## Crystals that contain lanthanum, calculated density and maximum atomic spin moment

The table below lists the density and maximum atomic spin moment of 10 crystals that contain lanthanum, calculated with PBEsol in the unnamed code. Keep in mind that a calculation like this cannot tell whether each of these crystals can be made, and some are known only on paper.

```
crystal           structure  density (g/cm³)  max. spin moment of an atom (μB)
LaLuFe2O6               R32            8.061                               2.4
LaTiPb4              P6/mmm           10.120                               1.5
LaTbFeCo3               R3m            9.867                               5.8
KLaTaFeO6              P4mm            6.929                               2.8
LaCo5                P6/mmm            8.690                               1.5
LaCrO3     cubic perovskite            6.975                               2.2
La2ScFeO6            P4/mmm            6.594                               1.9
LaTbFe3Co               R3m            9.482                               5.7
LaGdCuO4               I4mm            7.597                               6.8
La2TiNiO6             Fm-3m            6.874                               1.5
```

For these crystals, knowing the density tells you little about the maximum atomic spin moment.